Values of elastic constant C44, Poisson's ratio, maximum zone-centre phonon frequency without LO shift and density in crystals that contain indium

What follows is a table of elastic constant C44, Poisson's ratio, maximum zone-centre phonon frequency without LO shift and density for 8 crystals that contain indium, computed with SevenNet-l3i5 in SevenNet 0.13.0.

| crystal | C44 (GPa) | Poisson's ratio | max. phonon at Γ, no LO shift (cm⁻¹) | density (g/cm³) |
|---|---|---|---|---|
| AlGa3In2N6 (P3m1) | 58.5 | 0.2976 | 723.4 | 5.870 |
| AlGaIn2O4 (P-3m1) | 25.4 | 0.2757 | 640.6 | 6.343 |
| In2O3 (R-3c) | 54.6 | 0.3300 | 569.6 | 6.946 |
| Ti3InN2 (P6_3/mmc) | 60.9 | 0.2961 | 568.0 | 6.192 |
| AlInS3 (R32) | 22.1 | 0.3473 | 346.9 | 3.915 |
| Al2GaInSb4 (R3m) | 13.7 | 0.3184 | 266.6 | 4.759 |
| In5CuSe8 (F-43m) | 24.4 | 0.3806 | 187.9 | 5.686 |
| InAg2AuPd (R3m) | 26.8 | 0.4122 | 183.5 | 11.358 |

The Poisson's ratio is highest for InAg2AuPd (0.4122) and lowest for AlGaIn2O4 (0.2757). On the whole, the Poisson's ratio goes down as the maximum zone-centre phonon frequency without LO shift goes up: where the maximum zone-centre phonon frequency without LO shift is higher, the Poisson's ratio is mostly lower. An example that does not fit is AlGa3In2N6, whose maximum zone-centre phonon frequency without LO shift of 723.4 cm⁻¹ is higher than the 640.6 cm⁻¹ of AlGaIn2O4, while its Poisson's ratio, at 0.2976, is higher than the 0.2757 of AlGaIn2O4. Among the 3 crystals that contain gallium, the Poisson's ratio averages 0.2972, while the other crystals average 0.3532.